The table holds calculated band gap, effective hole mass, Young's modulus and bulk modulus for 16 crystals of space group C2/m that contain nitrogen. The method was PBEsol, and the program was the unnamed code.

```
crystal	band gap (eV)	hole mass (mₑ)	Young's modulus (GPa)	bulk modulus (GPa)
Si3Ge2SnN8	1.2	0.6	451.0	255
ScAl3Ga2N6	2.9	0.6	407.4	239
Sc2Al3GaN6	1.6	0.5	397.0	234
SiGe4SnN8	1.4	0.8	389.3	227
Sc3Al2N5	0.5	0.4	386.0	224
Sc4GaN5	0.3	0.4	343.7	213
Sc3Al2InN6	0.8	0.3	364.0	212
Sc2Al2InN5	1.7	0.6	343.9	209
YSc3Al2N6	0.4	0.4	339.4	203
Mg2TaN3	1.1	0.5	343.9	194
Sc3AlGa2N6	0.3	0.3	335.8	189
YAl4N5	1.8	0.5	314.1	186
Y3Sc2GaN6	0.4	0.4	270.1	182
Y2Sc2InN5	0.7	0.5	291.4	181
Y2ScInN4	0.9	0.7	271.0	179
YAlN2	0.6	0.5	233.8	141
```

Crystals with a larger effective hole mass mostly have a larger band gap as well. The trend has exceptions. One is Y2ScInN4. Its effective hole mass is 0.7 mₑ, above the 0.5 mₑ of YAl4N5. But its band gap, 0.9 eV, is smaller than the 1.8 eV of YAl4N5.

A band gap from PBEsol is usually smaller than the measured one.